# Computed distance to the site's neighbours and substitution energy for point defects in crystals that contain selenium

Let me start with what is in the table: 12 point defects in crystals that contain selenium and their distance to the site's neighbours and substitution energy, each value from a UPET calculation with PET-OMat-S.

```
crystal,crystal structure,defect,mean distance to neighbours (Å),substitution energy (eV)
Se,P3_121,"Sb-doped, −0.8% biaxial strain in the (0001) plane, cell of 27 atoms",2.699,0.1
ScSbTe2Se,–,"Sn-doped, sheet, cell of 35 atoms",2.959,-0.7
TiSeS,–,"As-doped, sheet, cell of 36 atoms",2.526,1.9
WMoSe4,–,"Ta-doped, sheet, cell of 36 atoms",2.579,-0.9
CaSe,rock salt,"Te-doped, cell of 32 atoms",3.083,0.9
GaInCdSe4,I-4,"Zn-doped, cell of 35 atoms",2.489,0.7
Cd2TeSe,P-4m2,"As-doped, cell of 32 atoms",2.612,1.5
LaY3Se4,Pm-3m,"Sr-doped, cell of 32 atoms",2.922,0.1
Ga3InSe4,–,"Hg-doped, sheet, cell of 32 atoms",2.698,0.9
KNi2Se2,I4/mmm,"Mg-doped, cell of 25 atoms",2.545,-1.4
Bi2Sb2As2Te7Se2,–,"P-doped, sheet, cell of 30 atoms",2.968,1.2
Sn2SeS3,Imm2,"Sb-doped, cell of 24 atoms",2.929,1.5
```

Here the substitution energy doesn't say much about the distance to the site's neighbours, and the two don't line up in any clear way.

Every defect is neutral. Its energy is for atoms exchanged with the pure elements.